The 18 point defects in crystals that contain bismuth in the table below are compared by their substitution energy and distance to the site's neighbours, which were computed with CP2K at the LDA level.

```
crystal	crystal structure	defect	substitution energy (eV)	mean distance to neighbours (Å)
La4Bi3	I-43d	Y-doped, cell of 28 atoms	0.24	3.432
KBi2	cubic Laves	Sb-doped, cell of 24 atoms	0.07	3.265
Bi2Sb4Te9	P-1	I-doped, cell of 30 atoms	-0.39	3.217
SiBi4Te7	P-3m1	Pb-doped, cell of 48 atoms	-0.12	3.154
BiSeI	Pnma	Te-doped, cell of 24 atoms	1.96	3.104
BiSbTe2Se	R3m	Br-doped, cell of 30 atoms	-0.50	3.068
In2BiSb	–	Sn-doped, sheet, cell of 24 atoms	0.47	3.063
In2SnBi2	C2/m	Mg-doped, cell of 30 atoms	-0.20	3.019
Bi3Se4	R-3m	S-doped, cell of 28 atoms	-0.13	2.983
Bi2Se3	R-3m	Sb-doped, cell of 35 atoms	1.06	2.982
Bi2Se	P-3m1	P-doped, cell of 36 atoms	1.39	2.947
SnBiSbSe4	R3m	As-doped, cell of 28 atoms	0.73	2.930
GeBi2Sb2Te7	P-3m1	P-doped, cell of 36 atoms	0.93	2.781
GeBiSbTe4	R3m	Al-doped, cell of 28 atoms	-0.35	2.767
GeBi2Te4	R-3m	S-doped, cell of 28 atoms	-0.12	2.758
AlIn3BiAs3	Amm2	Se-doped, cell of 32 atoms	-1.29	2.667
Al3BiSbAs	P3m1	Ga-doped, cell of 24 atoms	0.16	2.569
BiIO	P4/nmm	Sn-doped, cell of 24 atoms	0.39	2.195
```

The distance to the site's neighbours does not follow the substitution energy in any obvious pattern across this set of crystals. Among the 6 crystals that contain selenium, the substitution energy averages 0.75 eV, whereas the other crystals average -0.02 eV. Of all the crystals in the table, Te-doped BiSeI has the highest substitution energy at 1.96 eV, while Se-doped AlIn3BiAs3 has the lowest substitution energy at -1.29 eV.

Only neutral defects are considered, and their energies are relative to the pure elements with which atoms are exchanged.